Crystals of two elements: mean nearest-neighbour distance, c-axis lattice thermal conductivity at 300 K and c-axis thermal expansion coefficient at 300 K

We report the mean nearest-neighbour distance, c-axis lattice thermal conductivity at 300 K and c-axis thermal expansion coefficient at 300 K of 6 crystals of two elements, calculated at the PBEsol level with Quantum ESPRESSO 7.5.

| crystal | structure | mean nearest-neighbour distance (Å) | c-axis lattice thermal conductivity at 300 K (W/(m K)) | c-axis thermal expansion coefficient at 300 K (×10⁻⁶/K) |
|---|---|---|---|---|
| BN | wurtzite | 1.5598 | 664.07 | 2 |
| SiC | P6_3mc | 1.8852 | 266.30 | 2 |
| AlAs | wurtzite | 2.4567 | 61.94 | 4 |
| CdTe | wurtzite | 2.8148 | 4.86 | 4 |
| PtS | P4_2/mmc | 2.3043 | 55.81 | 5 |
| MgF2 | rutile | 1.9889 | 26.34 | 13 |

The data show a tendency for c-axis lattice thermal conductivity at 300 K to be lower where c-axis thermal expansion coefficient at 300 K is larger. Compared with CdTe, PtS has a larger c-axis thermal expansion coefficient at 300 K (5 ×10⁻⁶/K versus 4 ×10⁻⁶/K) and yet a higher c-axis lattice thermal conductivity at 300 K (55.81 W/(m K) versus 4.86 W/(m K)).